We calculated the change in volume per atom and distance to the site's neighbours for 8 point defects in crystals that contain nitrogen with PBEsol in VASP, and the results are listed below.

```
crystal	crystal structure	defect	change in volume (%)	mean distance to neighbours (Å)
Hf2Ti3N5	I4/mmm	20% O	0.25	2.157
Al3Ga2InN6	Cm	C-doped, cell of 36 atoms	0.62	2.035
TaWN2	Pmm2	6.25% O	0.71	2.279
Al5InN6	P3m1	4.17% C	0.72	1.956
MgSnN2	P3m1	25% O	3.06	2.162
W2MoN3	Amm2	16.7% P, +1% biaxial strain in the (001) plane	5.00	2.312
TaNb2N3	P-6m2	Se-doped, cell of 24 atoms	5.20	2.383
AlGa5N6	P3m1	16.7% Si	10.49	2.370
```

As a general tendency, the distance to the site's neighbours is larger where the change in volume per atom is larger. Here is one case that does not fit: the change in volume per atom is 0.72 % for Al5InN6 with 4.17% C and 0.25 % for Hf2Ti3N5 with 20% O, while the distance to the site's neighbours is 1.956 Å for Al5InN6 with 4.17% C and 2.157 Å for Hf2Ti3N5 with 20% O, so Al5InN6 with 4.17% C has the smaller distance to the site's neighbours of the two. Of all the crystals in the table, AlGa5N6 with 16.7% Si has the largest change in volume per atom, 10.49 %, and Hf2Ti3N5 with 20% O has the smallest, 0.25 %.